**Computed values for crystals of space group Pm: maximum zone-centre phonon frequency without LO shift, density, mean nearest-neighbour distance and minimum optical phonon frequency**

Here is what I got for 14 crystals of space group Pm. The table lists their maximum zone-centre phonon frequency without LO shift, density, mean nearest-neighbour distance and minimum optical phonon frequency, all calculated with PET-OMAD-S+D3(BJ) in UPET.

| crystal | max. phonon at Γ, no LO shift (cm⁻¹) | density (g/cm³) | mean nearest-neighbour distance (Å) | min. optical phonon at Γ (cm⁻¹) |
|---|---|---|---|---|
| Si7SnC8 | 920 | 3.956 | 1.88 | 118 |
| HfSi7C8 | 900 | 4.527 | 1.88 | 92 |
| AlGa2BiN4 | 697 | 7.060 | 1.95 | 84 |
| Si7PbC8 | 939 | 4.724 | 1.89 | 80 |
| Si5PbN8 | 1004 | 4.883 | 1.76 | 68 |
| ScAl3In4N8 | 756 | 5.519 | 1.98 | 65 |
| MgZn2CdS4 | 381 | 3.962 | 2.34 | 44 |
| Ta3SbO10 | 902 | 7.157 | 1.92 | 38 |
| Mo4TeSe4S3 | 428 | 7.011 | 2.45 | 33 |
| MgZn2CdSe4 | 308 | 5.069 | 2.45 | 33 |
| WMoSe2S2 | 432 | 7.888 | 2.42 | 33 |
| W2Mo2TeSe7 | 354 | 8.891 | 2.52 | 32 |
| Si2GeSn3N8 | 964 | 5.402 | 1.84 | -65 |
| ZrSiGeN4 | 1001 | 4.804 | 1.82 | -79 |

In general, the mean nearest-neighbour distance goes down as the maximum zone-centre phonon frequency without LO shift goes up. Where the maximum zone-centre phonon frequency without LO shift is higher, the mean nearest-neighbour distance tends to be smaller. It doesn't hold for every pair. For Si7PbC8 I get a maximum zone-centre phonon frequency without LO shift of 939 cm⁻¹ and a mean nearest-neighbour distance of 1.89 Å, for HfSi7C8 a maximum zone-centre phonon frequency without LO shift of 900 cm⁻¹ and a mean nearest-neighbour distance of 1.88 Å, so Si7PbC8 has the higher maximum zone-centre phonon frequency without LO shift but its mean nearest-neighbour distance is larger. I get the largest mean nearest-neighbour distance for W2Mo2TeSe7, 2.52 Å, and the smallest mean nearest-neighbour distance for Si5PbN8, 1.76 Å. The negative values in the phonon table are imaginary frequencies, written with a minus sign by convention. They tell me the structure is unstable in this form. Calculations of this kind don't tell you whether all of these crystals can actually be made, and some of them exist only on paper.